Calculated surface energy and mean nearest-neighbour distance of films that contain niobium

For 7 films that contain niobium, the surface energy and mean nearest-neighbour distance were calculated with PET-MAD-S 1.6 using UPET 0.3.1, and the results are collected in the table below.

```
crystal          crystal structure    film  surface energy (J/m²)  mean nearest-neighbour distance (Å)
Nb2O5(010)                    Pmmn  12.9 Å                   0.77                                 1.86
NbWO4(010)                    Cmmm  10.5 Å                   1.55                                 1.96
Nb3VC2N2(11-20)              P-6m2   5.4 Å                   1.88                                 2.03
TaNb2CN2(010)                 Imm2   6.6 Å                   1.39                                 2.14
Nb2BP(11-20)              P6_3/mmc   6.7 Å                   3.00                                 2.29
TiNbSi4(010)                  Amm2   7.0 Å                   2.16                                 2.46
Nb2WMo2(0001)                 R-3m  13.8 Å                   3.23                                 2.67
```

On the whole, the surface energy is higher where the mean nearest-neighbour distance is larger. TaNb2CN2(010) departs from this tendency: its mean nearest-neighbour distance is larger than that of NbWO4(010) (2.14 Å against 1.96 Å), yet its surface energy is lower (1.39 J/m² against 1.55 J/m²). Of the crystals in the table, Nb2WMo2(0001) has the largest mean nearest-neighbour distance (2.67 Å) and Nb2O5(010) the smallest (1.86 Å).